Volume per atom, transverse speed of sound and entropy at 298 K of crystals that contain lithium: Calculated Values

This table covers 6 crystals that contain lithium. Their volume per atom, transverse speed of sound and entropy at 298 K come from PBEsol calculations run in VASP.

| crystal | volume per atom (Å³) | transverse speed of sound (km/s) | entropy at 298 K (J/(K·mol of atoms)) |
|---|---|---|---|
| LiNO3 (R-3c) | 9.45 | 3.44 | 16.77 |
| LiIO3 (P6_3) | 12.80 | 2.43 | 21.51 |
| LiAl2Rh (Heusler) | 13.38 | 3.56 | 23.67 |
| Li2Zn2AsP (P-4m2) | 16.07 | 3.37 | 27.11 |
| LiAlSi (half-Heusler) | 17.11 | 5.22 | 20.24 |
| Li2CuSb (P6_3/mmc) | 17.65 | 2.59 | 31.41 |

Li2CuSb has the largest volume per atom, 17.65 Å³, while LiNO3 has the smallest, 9.45 Å³. In most pairs, the crystal with the higher entropy at 298 K also has the larger volume per atom. Compare LiAl2Rh with LiAlSi: the entropy at 298 K is 23.67 J/(K·mol of atoms) against 20.24 J/(K·mol of atoms), while the volume per atom is 13.38 Å³ against 17.11 Å³, so LiAl2Rh has the smaller volume per atom despite the higher entropy at 298 K.